### Films with (110) faces, calculated minimum direct gap, ionisation energy and electron affinity

The minimum direct gap, ionisation energy and electron affinity of 10 films with (110) faces were calculated with revTPSS in VASP 6.6.1 and are listed below. Before these calculations, the structures had been relaxed with r2SCAN.

```
crystal       crystal structure    film  minimum direct gap (eV)  ionisation energy (eV)  electron affinity (eV)
TaRhO4(110)              I4_1md   4.7 Å                     1.26                    7.17                    6.13
TiSnS4(110)                Imma   7.5 Å                     0.74                    6.21                    5.47
InSb(110)           zinc blende   7.0 Å                     0.90                    4.63                    4.40
CdGeAs2(110)              I-42d   8.4 Å                     0.90                    5.03                    4.34
InAs(110)           zinc blende  10.8 Å                     0.77                    4.87                    4.10
MgTe2(110)                 Pa-3   9.9 Å                     1.23                    5.05                    3.82
NaNO2(110)                 Imm2   9.1 Å                     2.82                    5.74                    2.96
YScInN3(110)               I4mm   9.4 Å                     0.94                    3.62                    2.67
LiSi2N3(110)             Cmc2_1  13.8 Å                     4.09                    5.45                    1.57
Li2SiO3(110)             Cmc2_1  14.0 Å                     4.64                    5.74                    1.19
```

The electron affinity tends to be smaller where the minimum direct gap is larger. This does not hold for TaRhO4(110) and InAs(110). The minimum direct gap of TaRhO4(110), 1.26 eV, exceeds the 0.77 eV of InAs(110), but the electron affinity of TaRhO4(110) is larger: 6.13 eV against 4.10 eV. Average minimum direct gap of the 3 crystals that contain oxygen: 2.91 eV. Of the others: 1.37 eV. Of all entries, Li2SiO3(110) has the largest minimum direct gap and TiSnS4(110) the smallest: 4.64 eV and 0.74 eV.